Longitudinal speed of sound, density and bulk modulus of crystals that contain barium

The table below holds longitudinal speed of sound, density and bulk modulus for 7 crystals that contain barium. All values were calculated with PBEsol using GPAW.

| crystal | structure | longitudinal speed of sound (km/s) | density (g/cm³) | bulk modulus (GPa) |
|---|---|---|---|---|
| BaTaO3 | cubic perovskite | 6.07 | 8.949 | 195.33 |
| BaSiO3 | cubic perovskite | 7.67 | 6.490 | 198.77 |
| BaSrZrTiO6 | F-43m | 7.32 | 5.774 | 173.42 |
| Ba3PbS4 | Pm-3m | 4.04 | 5.082 | 48.52 |
| BaLiAs | P6_3/mmc | 4.13 | 4.555 | 38.76 |
| Ba2AlGaSi2H2 | Cm | 4.95 | 4.394 | 52.99 |
| BaNaVF6 | P312 | 4.55 | 3.663 | 51.20 |

In most rows a higher density goes with a higher bulk modulus. Ba3PbS4 vs Ba2AlGaSi2H2: the density of Ba3PbS4 is higher (5.082 g/cm³ vs 4.394 g/cm³), its bulk modulus lower (48.52 GPa vs 52.99 GPa). Contrary to the trend. Mean density: 7.071 g/cm³ for the 3 crystals that contain oxygen, 4.423 g/cm³ for the others. Of all entries, BaTaO3 has the highest density and BaNaVF6 the lowest (8.949 g/cm³ and 3.663 g/cm³).